Here we turn to 10 sheets that contain tin. Their maximum atomic spin moment and band gap, as calculated with LDA in VASP, are listed in the table that follows.

| crystal | max. spin moment of an atom (μB) | band gap (eV) |
|---|---|---|
| NiSnCl2O2 | 1.5 | 0.0 |
| TaVSnS6 | 0.7 | 0.0 |
| MnSnP2S6 | 4.0 | 0.7 |
| MnSnP2Se4S2 | 4.0 | 0.5 |
| MnSnP2SeS5 | 4.0 | 0.6 |
| MnSnP2Se5S | 4.0 | 0.4 |
| Cr2GeSnTe6 | 2.8 | 0.0 |
| CrSnTe3 | 2.9 | 0.0 |
| MnSnP2Se6 | 4.0 | 0.4 |
| VPtSn2S8 | 0.8 | 0.0 |

We can see a general tendency here: where the band gap is larger, the maximum atomic spin moment is mostly larger as well.